# A table of crystals of four elements with their mean nearest-neighbour distance, formation energy, Debye temperature and elastic constant C11

The table lists 9 crystals of four elements with their mean nearest-neighbour distance, formation energy, Debye temperature and elastic constant C11, calculated with MACE-MPA-0 in MACE 0.3.16.

```
crystal             mean nearest-neighbour distance (Å)  formation energy (eV/atom)  elastic Debye temperature (K)  C11 (GPa)
TaInSi2O8 (I-4m2)                                1.7243                       -2.63                            546      365.4
CaCu3Os4O12 (Im-3)                               2.0230                       -1.14                            371      352.7
LaYAl2O6 (P4/mmm)                                2.0360                       -3.40                            687      333.6
AlAu2BiO4 (P-3m1)                                2.0943                       -1.21                            221      121.9
TiNbMo2N4 (P3m1)                                 2.1540                       -0.83                            728      625.1
Ir3RuSi3Ge (R3)                                  2.5067                       -0.50                            395      453.1
AlCoCuIr (F-43m)                                 2.5502                       -0.27                            355      234.1
Li2Ga2CdSn (R3m)                                 2.7325                       -0.18                            223       59.8
Rb2K2Br2O (I4/mmm)                               2.9137                       -1.57                            164       25.7
```

The elastic constant C11 and the Debye temperature tend to rise together: a higher elastic constant C11 usually means a higher Debye temperature. For Ir3RuSi3Ge and LaYAl2O6, the elastic constant C11 is 453.1 GPa and 333.6 GPa, and the Debye temperature is 395 K and 687 K. Here the crystal with the higher elastic constant C11 has the lower Debye temperature, against the tendency.

These results say nothing about whether each crystal can be made. Several exist only as calculated structures.